Fermi velocity, density of states near the Fermi level and density for crystals that contain ruthenium

The table below gives the Fermi velocity, density of states near the Fermi level and density of 17 crystals that contain ruthenium, which I calculated with LDA in SIESTA 5.4.2. The mean atomic mass is not a calculated result but follows directly from the formula. The densities are likely slightly too high, since LDA usually gives volumes slightly smaller than measured.

| crystal | mean Fermi velocity (×10⁵ m/s) | DOS within 0.2 eV of the Fermi level (states/eV per atom) | density (g/cm³) | mean atomic mass (u) |
|---|---|---|---|---|
| LiGa2Ru (Heusler) | 7.283 | 0.41 | 7.82 | 62 |
| IrRu (R-3m) | 7.214 | 0.87 | 18.07 | 147 |
| Al2CuRu (P4/mmm) | 6.668 | 0.30 | 7.12 | 55 |
| RuW (P4/mmm) | 6.271 | 0.95 | 16.48 | 142 |
| Nb3Ru (Fm-3m) | 5.424 | 0.55 | 9.84 | 95 |
| AlGaRu2 (Heusler) | 5.157 | 0.80 | 9.49 | 75 |
| Ru2P (antifluorite) | 5.118 | 1.22 | 9.47 | 78 |
| GaRu (CsCl type) | 4.837 | 0.89 | 10.77 | 85 |
| RhRu (WC type) | 4.732 | 1.06 | 12.80 | 102 |
| PtRu (R-3m) | 4.502 | 1.36 | 17.66 | 148 |
| TaCoIrRu (Pmmm) | 3.984 | 0.86 | 16.64 | 133 |
| NiIrRu2 (P2/m) | 3.964 | 1.19 | 14.82 | 113 |
| NiRu2 (Immm) | 3.935 | 0.93 | 11.86 | 87 |
| Al2CoRu (P4/mmm) | 3.786 | 0.57 | 7.39 | 53 |
| RuSe2 (CdI2 type) | 2.917 | 1.23 | 7.66 | 86 |
| TaCoAgRu (Pmmm) | 2.617 | 0.75 | 13.52 | 112 |
| Ru3Ge (Cu3Au type) | 2.535 | 1.74 | 11.58 | 94 |

Of all entries, IrRu shows the highest density (18.07 g/cm³) and Al2CuRu the lowest (7.12 g/cm³). On the whole, the mean atomic mass rises with the density, though not for every pair. AlGaRu2 and RuSe2 go against this: AlGaRu2 has the higher density of the two (9.49 g/cm³ against 7.66 g/cm³), yet its mean atomic mass is lower (75 u against 86 u). Despite its heavier atoms, RuSe2 is less dense than AlGaRu2, because its atoms take up more room (18.705 Å³ against 13.070 Å³ per atom). With density equal to mean atomic mass over volume per atom, the volume difference decides the comparison. I find a mean density of 16.51 g/cm³ for the 3 crystals that contain iridium and of 10.96 g/cm³ for the remainder.